# Degree of spin polarisation near the Fermi level, density of states near the Fermi level and net spin moment per atom for a set of crystals that contain manganese

The table lists the degree of spin polarisation near the Fermi level, density of states near the Fermi level and net spin moment per atom of 9 crystals that contain manganese, calculated with revTPSS in VASP 6.6.1. These calculations use structures previously relaxed with PBE. Unlike the other columns, the mean atomic mass comes from the formula alone.

```
crystal      structure  degree of spin polarisation (%)  mean atomic mass (u)  DOS within 0.2 eV of the Fermi level (states/eV per atom)  net moment per atom (μB)
Mn3AsC           Pm-3m                            26.58                  50.3                                                      0.812                      0.56
Ta3Mn3Sn2        P-6m2                            13.42                 118.1                                                      0.898                      0.67
MnPC              Pmm2                            36.57                  32.6                                                      0.420                      1.01
Mn3Ge       Cu3Au type                            14.45                  59.4                                                      1.177                      1.45
Zr3Mn3Sn2        P-6m2                             2.43                  84.5                                                      0.885                      1.25
TaMnP           P4/nmm                             7.59                  89.0                                                      0.462                      0.55
MnCoNi            P3m1                            17.34                  57.5                                                      1.473                      1.66
Mn3GeC           Pm-3m                            34.08                  49.9                                                      0.679                      0.57
MnFeCo3Ni3       P-4m2                            38.60                  58.0                                                      0.956                      1.56
```

The highest degree of spin polarisation near the Fermi level in the table belongs to MnFeCo3Ni3, 38.60 %, the lowest to Zr3Mn3Sn2, 2.43 %. Mean atomic mass and degree of spin polarisation near the Fermi level tend to move in opposite directions, a higher mean atomic mass mostly paired with a lower degree of spin polarisation near the Fermi level. Against this tendency, Ta3Mn3Sn2 has a higher mean atomic mass than Zr3Mn3Sn2 (118.1 u against 84.5 u) and yet a higher degree of spin polarisation near the Fermi level (13.42 % against 2.43 %). MnFeCo3Ni3 and Mn3AsC also run against the tendency, since the mean atomic mass is higher for MnFeCo3Ni3 (58.0 u against 50.3 u) but the degree of spin polarisation near the Fermi level of MnFeCo3Ni3 (38.60 %) is higher than that of Mn3AsC (26.58 %). For the 3 crystals that contain carbon, the mean degree of spin polarisation near the Fermi level is 32.41 %. For the rest it is 15.64 %.